**Computed density and formation energy of crystals of three elements**

The table lists 11 crystals of three elements together with their density and formation energy, calculated with SevenNet-l3i5 in SevenNet. Unlike the other columns, the mean atomic mass is obtained from the formula and not from calculation.

```
crystal	structure	density (g/cm³)	formation energy (eV/atom)	mean atomic mass (u)
InCu5Sn2	Pmm2	8.4	0.05	84
HfTi2C3	C2/m	7.8	-0.90	52
CoNi2Rh	C2/m	9.9	0.07	70
AuSbO2	P4mm	9.8	-0.44	88
Zr3TiO8	Amm2	5.4	-3.18	37
Y2Zr2O7	Fd-3m	5.3	-3.41	43
ZrPd6Mo	Pmm2	10.7	-0.40	103
TiVC2	Fd-3m	5.3	-0.69	31
Ca2RuO4	I4/mmm	4.5	-2.06	35
Zn3CdS4	Amm2	4.0	-0.71	55
BaReBi2	I-4m2	9.8	-0.05	185
```

The density ranges from 4.0 g/cm³ for Zn3CdS4 to 10.7 g/cm³ for ZrPd6Mo. The mean atomic mass and the density tend to rise together across the table.

A counterexample is provided by Zn3CdS4 and Zr3TiO8. The mean atomic mass is 55 u for Zn3CdS4 and 37 u for Zr3TiO8, so that of Zn3CdS4 is higher. The density is 4.0 g/cm³ for Zn3CdS4 and 5.4 g/cm³ for Zr3TiO8, so that of Zn3CdS4 is lower. That Zn3CdS4 is less dense than Zr3TiO8, even with heavier atoms, is explained by the volumes per atom: 22.74 Å³ for Zn3CdS4 and 11.41 Å³ for Zr3TiO8.